Formation energy, maximum atomic spin moment and mean nearest-neighbour distance for crystals that contain oxygen

For 8 crystals that contain oxygen, the table gives the formation energy, maximum atomic spin moment and mean nearest-neighbour distance, as calculated with r2SCAN+D3(BJ) in VASP 6.6.1.

| crystal | formation energy (eV/atom) | max. spin moment of an atom (μB) | mean nearest-neighbour distance (Å) |
|---|---|---|---|
| MnH4Cl2O2 (C2/m) | −1.29 | 4.5 | 1.37 |
| MoO2 (I4_1/amd) | −1.92 | 1.8 | 2.01 |
| Nd2SeO2 (P-3m1) | −3.38 | 2.7 | 2.48 |
| CuPbH12N2O6 (P-1) | −0.80 | 0.6 | 1.10 |
| CuSnH12N2O6 (P-1) | −0.93 | 0.6 | 1.09 |
| Al2CuO4 (spinel) | −2.58 | 0.7 | 1.91 |
| MoO2 (rutile) | −2.07 | 1.9 | 1.99 |
| CuGeH12N2O6 (P-1) | −0.93 | 0.6 | 1.08 |

The mean nearest-neighbour distance tends to be smaller where the formation energy is higher. Counterexample: MoO2 (I4_1/amd) and Al2CuO4. Formation energy: −1.92 eV/atom and −2.58 eV/atom. Mean nearest-neighbour distance: 2.01 Å and 1.91 Å. So MoO2 (I4_1/amd) has the higher formation energy and yet the larger mean nearest-neighbour distance.

The 4 crystals that contain hydrogen have a mean formation energy of −0.99 eV/atom, the others one of −2.49 eV/atom. CuPbH12N2O6 has the highest formation energy in the table, −0.80 eV/atom, and Nd2SeO2 the lowest, −3.38 eV/atom.